## Table of elastic constant C33, c-axis phonon-limited resistivity at 300 K and elastic constant C12 for crystals that contain niobium

Listed below are the calculated elastic constant C33, c-axis phonon-limited resistivity at 300 K and elastic constant C12 of 8 crystals that contain niobium. The calculations were done with PBEsol in the unnamed code.

```
crystal   structure  C33 (GPa)  c-axis phonon-limited resistivity at 300 K (μΩ cm)  C12 (GPa)
Nb2Al3Pt   P6_3/mmc        339                                                8.87         85
TaNbMoP3        P-6        437                                               14.58        116
NbAl5Co4     P4/mmm        270                                               11.83        117
ScNbC2         R-3m        436                                               20.56        119
NbP         WC type        413                                               16.69        121
NbVC2         P-6m2        697                                               13.57        180
Nb7V         I4/mmm        266                                               30.82        189
TiNb4CN4       P3m1        800                                              299.58        204
```

The c-axis phonon-limited resistivity at 300 K is highest for TiNb4CN4 (299.58 μΩ cm) and lowest for Nb2Al3Pt (8.87 μΩ cm). Looking down the table, one sees that the c-axis phonon-limited resistivity at 300 K mostly follows the elastic constant C12: crystals with a higher elastic constant C12 usually have a higher c-axis phonon-limited resistivity at 300 K.

NbVC2 is an exception to this trend: its elastic constant C12 is higher than that of ScNbC2 (180 GPa against 119 GPa), yet its c-axis phonon-limited resistivity at 300 K is lower (13.57 μΩ cm against 20.56 μΩ cm). For the 3 crystals that contain carbon, the mean c-axis phonon-limited resistivity at 300 K comes to 111.24 μΩ cm. The other crystals give a mean of 16.56 μΩ cm.